## Crystals with the half-Heusler structure: maximum zone-centre phonon frequency without LO shift, bulk modulus and lattice parameter a

We calculated the maximum zone-centre phonon frequency without LO shift, bulk modulus and lattice parameter a of 10 crystals with the half-Heusler structure with r2SCAN, using GPAW. The values are collected below.

| crystal | max. phonon at Γ, no LO shift (cm⁻¹) | bulk modulus (GPa) | a (Å) |
|---|---|---|---|
| LiCdBi | 219.52 | 37.0 | 6.8544 |
| CaMgGe | 229.40 | 45.3 | 6.7687 |
| AlGaAu | 233.33 | 111.0 | 6.0380 |
| AlCuRu | 283.41 | 157.1 | 5.7497 |
| TiNiGe | 289.68 | 162.4 | 5.6190 |
| AlGaCo | 297.64 | 130.6 | 5.6175 |
| ZrCoP | 299.84 | 178.9 | 5.6765 |
| LiZnP | 377.11 | 68.8 | 5.7045 |
| LiMgSn | 391.98 | 37.2 | 6.3918 |
| LiMgAl | 408.18 | 33.2 | 6.2913 |

At the two ends of the lattice parameter a range are LiCdBi, with 6.8544 Å, and AlGaCo, with 5.6175 Å. Sorting by bulk modulus roughly reverses the order by lattice parameter a: a higher bulk modulus mostly goes with a smaller lattice parameter a. CaMgGe and LiMgAl break the pattern. CaMgGe has the higher bulk modulus, 45.3 GPa to 33.2 GPa, but its lattice parameter a is larger, 6.7687 Å to 6.2913 Å. A further case is ZrCoP against AlGaCo: bulk modulus of 178.9 GPa for ZrCoP and 130.6 GPa for AlGaCo, so ZrCoP has the higher bulk modulus, whereas the lattice parameter a of ZrCoP is larger (5.6765 Å against 5.6175 Å). Averaged over the 3 crystals that contain magnesium, the lattice parameter a is 6.4839 Å. For the rest it is 5.8942 Å.